The table lists the band gaps of 11 crystals of space group Cm that contain nitrogen, calculated with PBEsol in FLEUR. We relax all structures with PBE before these calculations. Unlike the other columns, the mean atomic mass follows from the formula rather than from the calculations.

```
crystal      band gap (eV)  mean atomic mass (u)
Sc2AlGaN4            0.958                 30.33
YScGa4N6             2.486                 41.40
ScInN2               1.409                 46.95
AlGaIn2N4            0.692                 47.80
Y2ScInN4             0.918                 49.20
Y5GaN6               0.967                 49.86
Zr2HfTiN4            0.000                 58.10
Zr3HfC2N2            0.000                 63.02
Zr4HfTaNbN7          0.000                 65.38
TaNbCN               0.000                 74.97
Ta3WC2N2             0.000                 97.34
```

The mean band gap is 1.443 eV over the 4 crystals that contain scandium and 0.237 eV over the others. In general, where the band gap is larger, the mean atomic mass is lower. Compare ScInN2 and Sc2AlGaN4. The band gap of ScInN2 is larger, 1.409 eV against 0.958 eV, yet its mean atomic mass of 46.95 u is higher than the 30.33 u of Sc2AlGaN4.